**Calculated Poisson's ratio, Young's modulus, maximum zone-centre phonon frequency without LO shift and elastic constant C33 of crystals of space group P4mm that contain nickel**

The data cover 12 crystals of space group P4mm that contain nickel. Their Poisson's ratio, Young's modulus, maximum zone-centre phonon frequency without LO shift and elastic constant C33 were computed in UPET at the PET-OMat-S level.

```
crystal      Poisson's ratio  Young's modulus (GPa)  max. phonon at Γ, no LO shift (cm⁻¹)  C33 (GPa)
Fe3CoNiPt             0.3370                    181                                 256.6     244.43
TiZnNiCu              0.3640                    103                                 257.8     162.95
Mn2FeNi               0.2145                    185                                 260.2     188.66
MnFe4Ni3Pd2           0.3030                    207                                 266.4     257.36
Fe2Co3Ni3             0.2846                    222                                 277.6     236.83
MnFe2CoNi8            0.2698                    237                                 284.0     251.97
AlGaNiRu              0.2908                    211                                 332.7     280.54
Al3FeNi3Cu            0.3183                    181                                 356.5     235.47
Al3CoNiRh             0.2939                    212                                 372.9     232.49
Al6Ni2PtRh3           0.3253                    185                                 382.3     214.10
Al3NiCuRu             0.2843                    196                                 382.6     205.21
CoNi2PtSi8            0.3717                    113                                 395.8     196.00
```

The Poisson's ratio and the Young's modulus tend to move in opposite directions. Where the Poisson's ratio is higher, the Young's modulus is mostly lower. Al3CoNiRh and Mn2FeNi form an exception. The Poisson's ratio of Al3CoNiRh is 0.2939, against 0.2145 for Mn2FeNi. The Young's modulus of Al3CoNiRh is 212 GPa, which is higher than the 185 GPa of Mn2FeNi. Among these crystals, the Poisson's ratio is highest for CoNi2PtSi8 (0.3717). It is lowest for Mn2FeNi (0.2145).